### Table: lattice parameter a and density of crystals with the fluorite structure

I've put the lattice parameter a and density of 8 crystals with the fluorite structure into the table below. The figures come from optB88-vdW calculations run in CP2K. The mean atomic mass follows from the formula alone and needs no calculation of this kind.

```
crystal   a (Å)  mean atomic mass (u)  density (g/cm³)
TiH2     4.4278                    17             3.82
TiO2     4.8260                    27             4.72
CoSi2    5.3744                    38             4.92
ZrO2     5.1231                    41             6.09
HfS2     6.2268                    81             6.67
HgF2     5.6286                    80             8.89
LuH2     4.9900                    59             9.46
HfO2     5.0513                    70            10.85
```

The density ranges from 3.82 g/cm³ for TiH2 up to 10.85 g/cm³ for HfO2. On the whole, crystals with a higher mean atomic mass also have a higher density, though not without exceptions. Take HfS2 and LuH2, which do not fit: the mean atomic mass of HfS2 is higher (81 u, against 59 u for LuH2), whilst its density is lower (6.67 g/cm³, against 9.46 g/cm³). Although the atoms of HfS2 are heavier than those of LuH2, it is still less dense, because its volume per atom is larger: 20.1 Å³ compared with 10.4 Å³. Going down the group in the series TiO2 4.72 g/cm³, ZrO2 6.09 g/cm³, HfO2 10.85 g/cm³, the density rises at every step.